**Calculated change in volume per atom and distance to the site's neighbours of indium-doped crystals**

The table below gives the change in volume per atom and distance to the site's neighbours of 11 indium-doped crystals, as calculated with PET-OMat-S in UPET 0.3.1.

```json
[
  {"crystal": "GeO2", "crystal structure": "P4_2/mnm", "defect": "In-doped, cell of 24 atoms", "change in volume (%)": 5.223, "mean distance to neighbours (Å)": 2.10},
  {"crystal": "GeSn", "crystal structure": "Imm2", "defect": "In-doped, cell of 30 atoms", "change in volume (%)": -0.127, "mean distance to neighbours (Å)": 2.67},
  {"crystal": "SnPb3Se4", "crystal structure": "R-3m", "defect": "In-doped, cell of 32 atoms", "change in volume (%)": -0.876, "mean distance to neighbours (Å)": 3.04},
  {"crystal": "TiNb2MoSi8", "crystal structure": "C222", "defect": "In-doped, cell of 24 atoms", "change in volume (%)": 2.874, "mean distance to neighbours (Å)": 2.91},
  {"crystal": "SiC", "crystal structure": "R3m", "defect": "In-doped, cell of 40 atoms", "change in volume (%)": 2.632, "mean distance to neighbours (Å)": 2.13},
  {"crystal": "ZnSe", "crystal structure": "P6_3mc", "defect": "In-doped, cell of 36 atoms", "change in volume (%)": 2.039, "mean distance to neighbours (Å)": 2.66},
  {"crystal": "SiGe3", "crystal structure": "C2/m", "defect": "In-doped, cell of 32 atoms", "change in volume (%)": 2.104, "mean distance to neighbours (Å)": 2.60},
  {"crystal": "SnSe", "crystal structure": "rock salt", "defect": "In-doped, cell of 32 atoms", "change in volume (%)": -0.279, "mean distance to neighbours (Å)": 3.04},
  {"crystal": "Zn2Sn2Sb3As", "crystal structure": "C2", "defect": "In-doped, cell of 32 atoms", "change in volume (%)": -0.333, "mean distance to neighbours (Å)": 2.80},
  {"crystal": "Si3Ge3N8", "crystal structure": "P-6", "defect": "In-doped, cell of 28 atoms", "change in volume (%)": 3.344, "mean distance to neighbours (Å)": 2.05},
  {"crystal": "Si3GeC2", "crystal structure": "Cm", "defect": "In-doped, cell of 24 atoms", "change in volume (%)": 3.369, "mean distance to neighbours (Å)": 2.19}
]
```

The change in volume per atom and the distance to the site's neighbours broadly run in opposite directions: the crystals with a larger change in volume per atom mostly have a smaller distance to the site's neighbours. Against this tendency, In-doped TiNb2MoSi8 has a larger change in volume per atom than In-doped ZnSe (2.874 % against 2.039 %) and still a larger distance to the site's neighbours (2.91 Å against 2.66 Å). The change in volume per atom is largest for In-doped GeO2 (5.223 %) and smallest for In-doped SnPb3Se4 (-0.876 %).